Table of elastic constant C12, formation energy and Debye temperature for crystals of four elements

Below are elastic constant C12, formation energy and Debye temperature of 7 crystals of four elements. All values were calculated with PET-MAD-S 1.6 using UPET 0.3.1.

| crystal | C12 (GPa) | formation energy (eV/atom) | elastic Debye temperature (K) |
|---|---|---|---|
| Zn3Hg3Te5Se (P3m1) | 31.9 | -0.40 | 170 |
| Ti3Al2RuN2 (P3m1) | 55.3 | -0.96 | 628 |
| Ga3InSb2N2 (R3m) | 58.8 | 0.11 | 236 |
| TiTaAlRh (P4mm) | 95.3 | -0.45 | 333 |
| Ta2Nb2WC5 (R-3m) | 145.9 | -0.53 | 503 |
| Nb2W2CN (P4mm) | 201.1 | -0.61 | 469 |
| LiTa2InN4 (I-4m2) | 207.8 | -0.79 | 533 |

The Debye temperature is highest for Ti3Al2RuN2 at 628 K and lowest for Zn3Hg3Te5Se at 170 K. Crystals with a higher Debye temperature mostly have a lower formation energy. Ga3InSb2N2 and Zn3Hg3Te5Se go against this: Ga3InSb2N2 has the higher Debye temperature (236 K against 170 K), yet its formation energy is higher, 0.11 eV/atom against -0.40 eV/atom.